For 8 crystals that contain antimony, the volume per atom and maximum zone-centre phonon frequency without LO shift given below were calculated with PBEsol in VASP 6.6.1. The mean atomic mass is independent of the calculations, being determined by the formula.

```
crystal         structure  volume per atom (Å³)  mean atomic mass (u)  max. phonon at Γ, no LO shift (cm⁻¹)
AlBSb2              P-4m2                23.336                 70.33                                518.47
Al3SbAs2             P3m1                24.976                 58.76                                367.54
GaSb2AsP2            P3m1                27.464                 75.02                                377.13
SrSbH                 R3m                25.251                 70.13                               1636.76
MgAgSb       half-Heusler                22.582                 84.64                                180.46
Ga4InSb3As2         I-4m2                27.285                 90.88                                242.62
In3AgSb2Te2         P-4m2                33.873                118.88                                178.39
Sn2Sb2Te5              Cm                32.283                124.33                                133.94
```

Crystals with a higher maximum zone-centre phonon frequency without LO shift tend to have a lower mean atomic mass. Compared with Al3SbAs2, AlBSb2 has a higher maximum zone-centre phonon frequency without LO shift (518.47 cm⁻¹ against 367.54 cm⁻¹) but a higher mean atomic mass (70.33 u against 58.76 u), contrary to the trend. MgAgSb and In3AgSb2Te2 have nearly the same maximum zone-centre phonon frequency without LO shift, 180.46 cm⁻¹ and 178.39 cm⁻¹, but clearly different values of mean atomic mass, 84.64 u and 118.88 u.